Density and volume per atom of crystals of space group I4/mcm

The table gives calculated values of the density and volume per atom for 17 crystals of space group I4/mcm. The calculations were done in UPET with PET-OMat-S. Unlike the other columns, the mean atomic mass was not calculated in the runs but simply worked out from the formula.

\begin{tabular}{lrrr}
\hline
crystal & density (g/cm³) & volume per atom (Å³) & mean atomic mass (u) \\
\hline
MgZrO3 & 4.28 & 12.7 & 32.7 \\
SrTiO3 & 4.98 & 12.2 & 36.7 \\
SrZrO3 & 5.31 & 14.2 & 45.4 \\
Y5Ni2Bi & 6.36 & 25.2 & 96.4 \\
Mn5SiB2 & 6.79 & 9.9 & 40.5 \\
GaInO3 & 6.83 & 11.3 & 46.5 \\
InTlTe2 & 6.83 & 34.9 & 143.6 \\
CdPbS2 & 6.86 & 23.2 & 95.9 \\
Fe5GeB2 & 7.66 & 10.1 & 46.7 \\
CuRu2 & 10.92 & 13.5 & 88.6 \\
Ta2Be & 13.78 & 14.9 & 123.6 \\
PtPb2 & 13.78 & 24.5 & 203.2 \\
Ta2Ag & 14.29 & 18.2 & 156.6 \\
IrRu2 & 14.40 & 15.2 & 131.5 \\
Ta2Co & 14.98 & 15.5 & 140.3 \\
W5Ge3 & 15.23 & 15.5 & 142.1 \\
CuIr2 & 17.84 & 13.9 & 149.3 \\
\hline
\end{tabular}

Among these crystals, the density is highest for CuIr2 (17.84 g/cm³) and lowest for MgZrO3 (4.28 g/cm³). On the whole, the density tends to be higher where the mean atomic mass is higher.

InTlTe2 and Ta2Be go against this tendency. InTlTe2 has the higher mean atomic mass of the two (143.6 u against 123.6 u), but its density (6.83 g/cm³) is lower than that of Ta2Be (13.78 g/cm³). InTlTe2 is less dense than Ta2Be even though its atoms are heavier on average. This follows from the extra room its atoms take up, 34.9 Å³ per atom against 14.9 Å³, since density is mean atomic mass over volume per atom. For the crystals that contain oxygen, 4 in total, the mean density is 5.35 g/cm³. For the rest it is 11.52 g/cm³.